For 13 crystals of space group Pm, density, mean nearest-neighbour distance and formation energy were calculated with PBE+D3(BJ), using GPAW. The mean atomic mass follows directly from the composition and was not calculated.

| crystal | density (g/cm³) | mean nearest-neighbour distance (Å) | formation energy (eV/atom) | mean atomic mass (u) |
|---|---|---|---|---|
| LuVS6 | 4.60 | 2.276 | -0.98 | 52.3 |
| ReWMo2S8 | 6.63 | 2.392 | -0.85 | 68.2 |
| Sb4Te2Se3S | 6.12 | 2.810 | -0.21 | 101.1 |
| Nb2W2TeSeS6 | 6.88 | 2.453 | -0.92 | 79.4 |
| HfTiBrN2Cl | 5.44 | 2.215 | -1.68 | 61.6 |
| VBiAs2Cl2 | 5.61 | 2.490 | -0.38 | 80.1 |
| ReW2MoTe8 | 9.51 | 2.712 | -0.11 | 139.2 |
| Zr2TeSe2S | 5.54 | 2.647 | -1.31 | 83.3 |
| VPtSe3S | 7.45 | 2.424 | -0.52 | 85.8 |
| TiPtTe3S | 7.87 | 2.549 | -0.63 | 109.6 |
| ReW2MoSe8 | 8.80 | 2.529 | -0.45 | 106.8 |
| ReW2MoS8 | 7.10 | 2.404 | -0.76 | 75.5 |
| Al8Te3Se3S2 | 3.61 | 2.467 | -0.54 | 56.2 |

The mean nearest-neighbour distance and the mean atomic mass tend to rise together: a larger mean nearest-neighbour distance mostly comes with a higher mean atomic mass. Al8Te3Se3S2 does not fit this trend. Its mean nearest-neighbour distance is larger than that of ReW2MoS8 (2.467 Å against 2.404 Å), yet its mean atomic mass is lower (56.2 u against 75.5 u). These results say nothing about whether every listed crystal can be made, and some have never existed outside of paper.